Calculated formation energies for crystals of space group C2/c

For this comparison I took 12 crystals of space group C2/c and calculated their formation energies with PBEsol, using VASP. The mean atomic mass is not a result of the calculations. I read it off the formula.

```
crystal    formation energy (eV/atom)  mean atomic mass (u)
SnPb2TeS2                       -0.42                   121
PtAs2                           -0.34                   115
Co2Pd                            0.08                    75
LiNbSe3                         -0.75                    67
ZrHfTiN3                        -1.93                    60
Ag2AsO3F                        -0.89                    51
LiSbS2                          -0.73                    48
KFeS2                           -0.85                    40
BaC2S2N2                        -0.49                    36
NbVO4                           -2.55                    35
GaCuSi2O6                       -2.20                    29
Al2O3                           -3.00                    20
```

The highest formation energy in the table belongs to Co2Pd, at 0.08 eV/atom, and the lowest to Al2O3, at -3.00 eV/atom. I see a general tendency for the formation energy to be higher when the mean atomic mass is higher. It is a tendency, not a law.

ZrHfTiN3 and BaC2S2N2 break the pattern. With 60 u, ZrHfTiN3 has the higher mean atomic mass (against 36 u for BaC2S2N2), while its formation energy of -1.93 eV/atom is lower than the -0.49 eV/atom of BaC2S2N2. SnPb2TeS2 and Co2Pd also go against the trend. With 121 u, the mean atomic mass of SnPb2TeS2 is higher than the 75 u of Co2Pd, but its formation energy is lower, at -0.42 eV/atom compared with 0.08 eV/atom.